The table below lists the surface energy, density of states near the Fermi level, mean nearest-neighbour distance and work function of 18 films that contain nickel, calculated with r2SCAN in VASP.

```
crystal          crystal structure    film  surface energy (J/m²)  DOS within 0.2 eV of the Fermi level (states/eV per atom)  mean nearest-neighbour distance (Å)  work function (eV)
Ni3S2(0001)                    R32   9.3 Å                    1.4                                                      0.813                                 2.21                 5.4
BeNi(110)                CsCl type   7.3 Å                    2.6                                                      0.465                                 2.22                 5.2
CoNiSi4(100)                  Pmmn   7.5 Å                    1.7                                                      0.397                                 2.30                 5.1
NiRu2Si2Ge(110)             P4/mmm   8.4 Å                    1.1                                                      0.447                                 2.44                 4.8
Al2NiRh(110)                P4/mmm   6.2 Å                    1.8                                                      0.454                                 2.48                 4.8
AlGaNi2(110)               Heusler   6.1 Å                    1.5                                                      0.501                                 2.44                 4.8
NiCu2Ag(110)                  P4mm   3.8 Å                    1.6                                                      0.867                                 2.42                 4.7
Ni2Cu5(100)                   C2/m  12.4 Å                    2.0                                                      0.592                                 2.46                 4.6
NiAuSn(001)                 I4/mmm   6.3 Å                    0.7                                                      0.716                                 2.65                 4.6
InNi(110)                CsCl type   8.8 Å                    1.0                                                      0.572                                 2.64                 4.5
Ti2Ni2SiGe(010)             P2_1/m   7.3 Å                    2.5                                                      0.896                                 2.36                 4.5
CoNiGe2(010)                Pmc2_1  17.6 Å                    2.0                                                      0.337                                 2.31                 4.4
TiNiSiGe(100)               Pmn2_1   7.7 Å                    1.2                                                      0.473                                 2.41                 4.3
NiPdSiGe(010)               Pmc2_1   5.9 Å                    1.7                                                      0.489                                 2.34                 4.3
YNiC2(010)                    Amm2   9.0 Å                    2.3                                                      0.402                                 1.79                 4.2
Mg4Ni3(001)                   C2/m   5.3 Å                    1.3                                                      0.750                                 2.43                 4.0
KNi2Se2(101)                I4/mmm   7.4 Å                    0.4                                                      0.943                                 2.48                 4.0
In2Ni3Sb2(001)                C2/m  14.9 Å                    0.7                                                      0.367                                 2.53                 3.9
```

For most of the crystals, a higher surface energy goes together with a smaller mean nearest-neighbour distance. One departure from the trend involves Al2NiRh(110) and TiNiSiGe(100): Al2NiRh(110) has the higher surface energy of the two (1.8 J/m² versus 1.2 J/m²) but the larger mean nearest-neighbour distance (2.48 Å versus 2.41 Å). Among the crystals considered, BeNi(110) has the highest surface energy (2.6 J/m²) and KNi2Se2(101) the lowest (0.4 J/m²).